The mean nearest-neighbour distance and formation energy shown in the table for 12 crystals of space group P4mm are not measured but computed, using PBE as implemented in the unnamed code. The mean atomic mass given in the table is not a result of the calculations but follows directly from the chemical formula.

```
crystal       mean nearest-neighbour distance (Å)  mean atomic mass (u)  formation energy (eV/atom)
In2Tl2IBr2Cl                                3.267                120.07                     −0.7772
In3Cu3Sn2                                   2.915                 96.56                      0.1224
ScNb3Al12                                   2.780                 40.47                     −0.3694
Hf2Si2PBr                                   2.663                 87.34                     −0.7129
Zn2Ni2SbAs                                  2.571                 74.14                     −0.0981
PtIrRu3Si5                                  2.559                 83.09                     −0.4597
MnCo2Pd                                     2.509                 69.81                      0.0165
Ni2Pt2Si3Ge                                 2.351                 83.05                     −0.3971
Ba2ZrTiO6                                   2.189                 50.97                     −3.1748
MgCd2SnO4                                   2.157                 53.98                     −1.2421
FeBiSO2                                     2.145                 65.78                     −0.8856
NbCr2RuC2                                   1.980                 53.66                      0.0296
```

Of all the crystals in the table, In3Cu3Sn2 has the highest formation energy, at 0.1224 eV/atom, whereas Ba2ZrTiO6 has the lowest formation energy, at −3.1748 eV/atom. For this set of crystals, the formation energy and the mean nearest-neighbour distance vary largely independently of one another. The 3 crystals that contain oxygen have a mean formation energy of −1.7675 eV/atom, compared with −0.2940 eV/atom for the remaining ones.